Here is a table of 18 point defects in crystals that contain silicon with their density of states near the Fermi level, outward shift of the neighbours and maximum shift of a host atom, all calculated with PBEsol in VASP.

| crystal | crystal structure | defect | DOS within 0.4 eV of the Fermi level (states/eV per atom) | mean outward shift of neighbours (Å) | max. shift of a host atom (Å) |
|---|---|---|---|---|---|
| Cr3Si | Pm-3n | Si-on-Cr antisite, cell of 32 atoms | 0.69 | 0.006 | 0.022 |
| WSiGe | I4mm | Ge-on-Si antisite, cell of 27 atoms | 0.20 | 0.019 | 0.023 |
| Pt8Si3Ge | C2/m | Si vacancy (site 2 of 2), cell of 23 atoms | 0.32 | −0.042 | 0.053 |
| ZrSi | Pnma | Si vacancy, cell of 31 atoms | 0.45 | −0.016 | 0.085 |
| LaMg4Si3 | P4/mmm | Si vacancy (8-fold site), cell of 31 atoms | 0.33 | −0.094 | 0.094 |
| NiIrSi2 | Pmm2 | Ir vacancy, cell of 31 atoms | 0.27 | −0.060 | 0.108 |
| TaSi2 | P6_222 | Si vacancy (site 1 of 2), cell of 26 atoms | 0.30 | −0.033 | 0.117 |
| RuSi | CsCl type | Ru vacancy, cell of 31 atoms | 0.21 | −0.117 | 0.117 |
| TiSi2 | Cmcm | Si vacancy (8-fold site), cell of 29 atoms | 0.33 | −0.032 | 0.123 |
| LaRu2Si2 | I4/mmm | Ru vacancy, cell of 24 atoms | 0.56 | −0.116 | 0.131 |
| Ti2TaNbSi4 | Pmmm | Ti vacancy (next to 8 Si and 4 Ta), cell of 31 atoms | 0.51 | −0.087 | 0.139 |
| HfTiSi3Ge | Cm | Si vacancy (next to 1 Ge, 1 Si and 4 Ti), cell of 23 atoms | 0.31 | −0.054 | 0.321 |
| Pt4SiGe | C2/m | Pt-on-Si antisite, cell of 24 atoms | 0.39 | 0.115 | 0.413 |
| YIr2Si2 | P4/nmm | Y-on-Ir antisite (5-fold site), cell of 30 atoms | 0.42 | 0.338 | 0.422 |
| Si3C | R-3m | Si vacancy (next to 4 Si), cell of 31 atoms | 0.21 | −0.423 | 0.455 |
| Si4Ge3Sn2C3 | Pmm2 | C-on-Sn antisite, cell of 24 atoms | 0.11 | −0.552 | 0.561 |
| Si4Ge3C | R3m | Si vacancy (site 3 of 4), cell of 31 atoms | 0.20 | 0.220 | 0.564 |
| TaSiC2 | P3m1 | Si-on-C antisite (site 5 of 6), cell of 36 atoms | 0.31 | 0.354 | 0.662 |

Looking at the outward shift of the neighbours, the range runs from −0.552 Å for the C-on-Sn antisite in Si4Ge3Sn2C3 up to 0.354 Å for the Si-on-C antisite in TaSiC2. For these crystals, knowing the density of states near the Fermi level does not help much in guessing the outward shift of the neighbours.